Formation energy, minimum optical phonon frequency and maximum zone-centre phonon frequency without LO shift of crystals that contain copper

The table below lists the formation energy, minimum optical phonon frequency and maximum zone-centre phonon frequency without LO shift of 6 crystals that contain copper, as calculated with LDA in SIESTA 5.4.2.

```
crystal            formation energy (eV/atom)  min. optical phonon at Γ (cm⁻¹)  max. phonon at Γ, no LO shift (cm⁻¹)
Sc2CuAg (P4mm)                        −0.1452                            135.1                                   237
In3Cu2 (P-3m1)                         0.0759                             78.6                                   191
CuAuPd4Sn2 (Pmmm)                     −0.3373                             63.2                                   205
In2CuAgS4 (I-4)                       −0.5914                             50.3                                   329
TlCuSe2 (I-42d)                       −0.1365                             41.1                                   226
CuPbTe2 (P4/mmm)                       0.1605                            −58.9                                   166
```

Among the crystals in the table, CuPbTe2 has the highest formation energy, at 0.1605 eV/atom, while In2CuAgS4 has the lowest, at −0.5914 eV/atom. A higher maximum zone-centre phonon frequency without LO shift is usually accompanied by a lower formation energy in this table. Not every crystal fits. Sc2CuAg has a higher maximum zone-centre phonon frequency without LO shift than CuAuPd4Sn2 (237 cm⁻¹ against 205 cm⁻¹), but a higher formation energy (−0.1452 eV/atom against −0.3373 eV/atom).

A phonon frequency shown as negative in the table is in fact imaginary, and the occurrence of such a frequency means that this form of the structure is not stable.